Calculated values of the lattice parameter c, band gap, lattice parameter b and volume per atom are reported here for 6 crystals of space group P2/c that contain sulfur. All calculations were carried out in VASP at the PBEsol level.

```
crystal      c (Å)  band gap (eV)  b (Å)  volume per atom (Å³)
Sn4TeSeS2     7.28           0.00  8.396                 26.05
Ca2Mg4Se3S3   6.69           2.30  7.733                 20.40
YTaS4         6.44           0.92  6.538                 21.06
LiGaSeS       6.25           0.89  7.264                 17.45
MgWS4         5.95           0.00  7.147                 19.97
ZnWS4         5.70           0.00  7.834                 20.39
```

Where the lattice parameter c is larger, the volume per atom is mostly larger too. Against the trend, a larger lattice parameter c is found for LiGaSeS than for ZnWS4 (6.25 Å and 5.70 Å), whereas the volume per atom of LiGaSeS is smaller: 17.45 Å³, compared with 20.39 Å³.